## Films with (0001) faces, with computed ionisation energy, electron affinity and band gap

Listed below are the ionisation energy, electron affinity and band gap of 12 films with (0001) faces. None of the values is taken from experiment: each was calculated with HSE06, with VASP used for the runs. Before the values were computed, the structures were relaxed with PBEsol.

| crystal | crystal structure | film | ionisation energy (eV) | electron affinity (eV) | band gap (eV) |
|---|---|---|---|---|---|
| Sn3N4(0001) | P6_3/m | 8.6 Å | 6.45 | 5.399 | 1.05 |
| Na3Sb(0001) | P6_3/mmc | 18.9 Å | 3.18 | 2.069 | 1.12 |
| Ge3N4(0001) | P6_3/m | 6.2 Å | 7.05 | 4.696 | 2.35 |
| Sc2O3(0001) | P-3m1 | 11.1 Å | 7.98 | 2.308 | 5.67 |
| SiO2(0001) | P3_121 | 12.7 Å | 9.59 | 4.159 | 5.43 |
| Li3Bi(0001) | P6_3/mmc | 4.2 Å | 3.26 | 1.916 | 1.34 |
| Ba9Sc2GaN9(0001) | – | 8 Å, Sc at the surface | 2.87 | 1.747 | 1.12 |
| Ba9Al2GaN9(0001) | – | 8 Å, Al at the surface | 3.35 | 1.943 | 1.41 |
| ScAl3O6(0001) | – | 9 Å, Sc at the surface | 3.88 | 1.172 | 2.71 |
| SnO2(0001) | P3_121 | 6.3 Å | 9.04 | 6.109 | 2.93 |
| Al2O3(0001) | R-3c | 13.0 Å | 7.89 | 1.418 | 6.47 |
| Nd2O3(0001) | P-3m1 | 6.0 Å | 5.92 | 1.899 | 4.02 |

Crystals with a larger band gap are generally found to have a higher ionisation energy as well, although the trend is not followed in every case. If Li3Bi(0001) is compared with Sn3N4(0001), the tendency is seen to be reversed. The band gap of Li3Bi(0001) (1.34 eV) is larger than that of Sn3N4(0001) (1.05 eV), whereas its ionisation energy (3.26 eV) is lower than that of Sn3N4(0001) (6.45 eV). A further exception is given by Al2O3(0001) and SiO2(0001): Al2O3(0001) has the larger band gap (6.47 eV against 5.43 eV), yet its ionisation energy of 7.89 eV is lower than the 9.59 eV found for SiO2(0001). The band gap ranges from 1.05 eV for Sn3N4(0001) to 6.47 eV for Al2O3(0001).